For this exercise we computed the band gap and effective electron mass of 10 crystals that contain oxygen with PBE, using SIESTA 5.4.2, and collected the results in the following table. The crystal structures used here had been relaxed beforehand with LDA. Unlike the other columns, the mean atomic mass was not calculated but simply follows from the formula of each crystal. The calculations cannot tell us whether each of these crystals can be made, and a few of them exist only on paper.

```
crystal	mean atomic mass (u)	band gap (eV)	electron mass (mₑ)
Sr2TiSnO6 (P4mm)	44	3.2	3.284
YScTa2O8 (P2)	52	4.1	2.496
LuNbSiGeO8 (I-4m2)	41	3.0	2.304
Sc3GaO6 (R3)	30	4.4	1.786
Cs2CdSe2O6 (R-3m)	57	4.1	0.636
Lu2Si3O9 (P6_3/mcm)	41	4.6	0.513
ScZnAlO4 (R3m)	29	3.6	0.416
MgZnAl4O8 (F-43m)	23	4.9	0.374
ZrSnPb2O6 (R3m)	72	3.0	0.345
KLaSn2O6 (P4/mmm)	51	1.6	0.211
```

As for the effective electron mass, the two ends of the range are marked by Sr2TiSnO6 with 3.284 mₑ and by KLaSn2O6 with 0.211 mₑ. If you compare the effective electron mass with the band gap, you will not find a consistent pattern in this table.